Calculated density, formation energy and mean nearest-neighbour distance for crystals that contain nickel

I ran PBE+D3(BJ) calculations in VASP for 10 crystals that contain nickel, and the table collects the resulting density, formation energy and mean nearest-neighbour distance. The mean atomic mass in the table follows from the formula alone, not from any calculation.

| crystal | density (g/cm³) | formation energy (eV/atom) | mean atomic mass (u) | mean nearest-neighbour distance (Å) |
|---|---|---|---|---|
| NiPtSe2 (R3m) | 9.7 | -0.21 | 102.93 | 2.372 |
| NiOsCl6 (C2) | 4.3 | -0.59 | 57.70 | 2.339 |
| NiRhCl6 (C2) | 3.7 | -0.67 | 46.79 | 2.314 |
| NiIrCl6 (C2) | 4.5 | -0.62 | 57.95 | 2.334 |
| NiBr2 (R-3m) | 5.2 | -0.59 | 72.83 | 2.528 |
| NiIBr (R3m) | 5.8 | -0.49 | 88.50 | 2.610 |
| NiRuCl6 (C2) | 3.6 | -0.66 | 46.56 | 2.332 |
| NiO2 (P6_3/mmc) | 4.6 | -0.68 | 30.23 | 1.880 |
| NiO2 (I4/m) | 4.7 | -0.65 | 30.23 | 1.859 |
| CoNiO4 (R-3m) | 5.0 | -0.78 | 30.27 | 1.875 |

Crystals with a higher mean atomic mass mostly turn out to have a larger mean nearest-neighbour distance as well. The rule does not hold for NiPtSe2 compared with NiBr2. Its mean atomic mass is higher (102.93 u versus 72.83 u), but its mean nearest-neighbour distance is smaller (2.372 Å versus 2.528 Å). The mean nearest-neighbour distances range from 1.859 Å for NiO2 (I4/m) up to 2.610 Å for NiIBr.